We calculated the distance to the site's neighbours, change in volume per atom and maximum atomic spin moment of 18 iron-doped crystals that contain oxygen with r2SCAN, using the unnamed code, and collect the results in the table below.

| crystal | crystal structure | defect | mean distance to neighbours (Å) | change in volume (%) | max. spin moment of an atom (μB) |
|---|---|---|---|---|---|
| Ba2IrO4 | I4/mmm | Fe-doped, cell of 35 atoms | 2.042 | 0.30 | 3.91 |
| AlCuO2 | P6_3/mmc | Fe-doped, cell of 32 atoms | 1.873 | 0.16 | 2.80 |
| GeO2 | P4_12_12 | Fe-doped, cell of 24 atoms | 1.771 | 0.60 | 3.07 |
| BaRuO3 | P6_3/mmc | Fe-doped, cell of 30 atoms | 2.027 | 0.70 | 3.79 |
| Nb2O5 | C2/c | Fe-doped, cell of 28 atoms | 1.879 | −3.14 | 2.03 |
| MgCu2O3 | Pmmn | Fe-doped, cell of 48 atoms | 2.052 | 0.51 | 3.95 |
| Ni2SiO4 | spinel | Fe-doped, cell of 28 atoms | 2.099 | 0.85 | 3.54 |
| MgAl2O4 | Cmcm | Fe-doped, cell of 42 atoms | 2.164 | 0.40 | 3.52 |
| BaLa2PdO5 | P4/mbm | Fe-doped, cell of 36 atoms | 1.964 | −0.05 | 3.44 |
| NiMoO4 | P2/c | Fe-doped, cell of 24 atoms | 2.045 | 0.67 | 3.71 |
| SrCuO2 | P4/mmm | Fe-doped, cell of 32 atoms | 1.887 | 0.44 | 2.92 |
| SiO2 | I-42d | Fe-doped, cell of 24 atoms | 1.763 | 0.68 | 3.10 |
| La2Ti2O7 | Cmc2_1 | Fe-doped, cell of 44 atoms | 1.918 | −0.65 | 2.99 |
| Y2Si2O7 | P2_1/m | Fe-doped, cell of 44 atoms | 1.771 | 0.42 | 2.96 |
| BaHfSO2 | P4mm | Fe-doped, cell of 40 atoms | 1.933 | −1.43 | 3.04 |
| VO2 | P4_2/mnm | Fe-doped, cell of 24 atoms | 1.988 | 0.52 | 3.93 |
| WO3 | P4/ncc | Fe-doped, cell of 32 atoms | 1.809 | −1.93 | 1.95 |
| MnAl2O4 | spinel | Fe-doped, cell of 56 atoms | 1.980 | −0.25 | 3.95 |

A larger distance to the site's neighbours is, for most of the crystals, accompanied by a larger maximum atomic spin moment. For Fe-doped MgAl2O4 and Fe-doped MnAl2O4 the trend is reversed: Fe-doped MgAl2O4 has the larger distance to the site's neighbours of the two (2.164 Å against 1.980 Å), while its maximum atomic spin moment is smaller (3.52 μB against 3.95 μB). A comparison of Fe-doped Nb2O5 and Fe-doped SrCuO2 reveals a clear difference in maximum atomic spin moment (2.03 μB and 2.92 μB) despite nearly equal values of the distance to the site's neighbours (1.879 Å and 1.887 Å).